We calculated the volume per atom and density of 12 crystals of space group P-3m1 with rVV10, using the unnamed plane-wave code. The table collects the results. Mean atomic mass comes straight from the formula, not from the calculations.

| crystal | volume per atom (Å³) | density (g/cm³) | mean atomic mass (u) |
|---|---|---|---|
| Sc2CCl2 | 18.277 | 3.14 | 34.6 |
| Al2Ge2O5 | 11.450 | 4.50 | 31.0 |
| Ca2Bi2Te5 | 36.339 | 5.77 | 126.2 |
| Mg2Bi2Te5 | 35.326 | 5.77 | 122.7 |
| Sr2Bi2Te5 | 38.199 | 5.95 | 136.8 |
| Ba2Bi2Te5 | 40.200 | 6.11 | 147.8 |
| NbSe2 | 22.653 | 6.13 | 83.6 |
| GaAuSb2Te5 | 30.301 | 6.99 | 127.6 |
| PtSn3Te8 | 30.941 | 7.03 | 131.0 |
| Ti2Pb2Te5 | 30.127 | 7.03 | 127.6 |
| Bi2Se | 32.470 | 8.47 | 165.6 |
| W2TeSe3 | 22.627 | 8.96 | 122.0 |

The volume per atom ranges from 11.450 Å³ for Al2Ge2O5 up to 40.200 Å³ for Ba2Bi2Te5. Crystals with a larger volume per atom mostly have a higher mean atomic mass too. PtSn3Te8 and Ca2Bi2Te5 are one counterexample. The volume per atom of Ca2Bi2Te5 (36.339 Å³) is larger than that of PtSn3Te8 (30.941 Å³), but the mean atomic mass of Ca2Bi2Te5 (126.2 u) is lower than that of PtSn3Te8 (131.0 u).